Below are the volume per atom and band gap of 18 crystals that contain sodium. All values were calculated with PBEsol+D3(BJ) using SIESTA 5.4.2.

```
crystal            structure  volume per atom (Å³)  band gap (eV)
Na2La2NCl5            I4/mmm                  26.0            0.0
NaLiBi2O6                 R3                  12.6            0.6
Na2O                  rutile                  15.9            1.1
Na3LiS4                 P3m1                  19.3            1.1
Na2S                  rutile                  26.0            2.0
Na2O            antifluorite                  13.5            2.1
Na2Se           antifluorite                  24.6            2.2
Na7LiO4                P-43m                  12.9            2.4
Na2MgSe2               P-4m2                  26.6            2.4
Na4Mg2Se3S              Fmm2                  25.8            2.5
NaCdF3      cubic perovskite                  16.3            2.6
Na2MgS2                P-4m2                  23.7            2.9
Ba2Na2H3F3             P-4m2                  14.3            3.4
NaBr               rock salt                  24.5            4.4
Na4Br3Cl               Pm-3m                  23.8            4.6
Cs2NaBiF6              Fm-3m                  18.4            5.0
Cs2NaLaCl6             Fm-3m                  30.9            5.0
NaCl               rock salt                  20.9            5.3
```

The largest band gap in the table belongs to NaCl (5.3 eV), the smallest to Na2La2NCl5 (0.0 eV). There is no clear link between volume per atom and band gap among these crystals. With almost equal volume per atom (26.0 Å³ for Na2La2NCl5, 25.8 Å³ for Na4Mg2Se3S), the two still differ clearly in band gap: 0.0 eV and 2.5 eV.

Whether every crystal listed here can actually be made is not settled by these calculations. Some are known only on paper.